## Table of density of states near the Fermi level, volume per atom, formation energy and density for crystals that contain phosphorus

For 9 crystals that contain phosphorus I computed the density of states near the Fermi level, volume per atom, formation energy and density using PBEsol as implemented in the unnamed code. The values are collected below.

| crystal | DOS within 0.2 eV of the Fermi level (states/eV per atom) | volume per atom (Å³) | formation energy (eV/atom) | density (g/cm³) |
|---|---|---|---|---|
| B5As2PN2 (R3m) | 0.06 | 10.0 | -0.06 | 4.3 |
| Cs2CuPBr6 (P4/mmm) | 0.17 | 28.4 | -1.04 | 4.9 |
| CrAsP (C2/m) | 0.27 | 13.4 | -0.40 | 6.5 |
| Hf2PC (R-3m) | 0.30 | 14.7 | -1.14 | 11.3 |
| CaCu2P2 (I4/mmm) | 0.34 | 15.1 | -0.62 | 5.0 |
| NbAlPC (P3m1) | 0.35 | 15.8 | -0.09 | 4.3 |
| Ta2P3 (P-6m2) | 0.51 | 16.4 | -0.71 | 9.2 |
| CsCr2P2 (I4/mmm) | 0.58 | 22.3 | -0.38 | 4.5 |
| Ta3P2C (R32) | 0.67 | 14.2 | -0.59 | 12.0 |

I get a mean density of 9.2 g/cm³ for the 3 crystals that contain carbon and 5.7 g/cm³ for the remaining ones. I see the density and the formation energy moving in opposite directions in most cases: a crystal with a higher density usually has a lower formation energy. An exception I find is Ta3P2C, whose density (12.0 g/cm³) is higher than that of Cs2CuPBr6 (4.9 g/cm³) while its formation energy (-0.59 eV/atom) is higher than that of Cs2CuPBr6 (-1.04 eV/atom).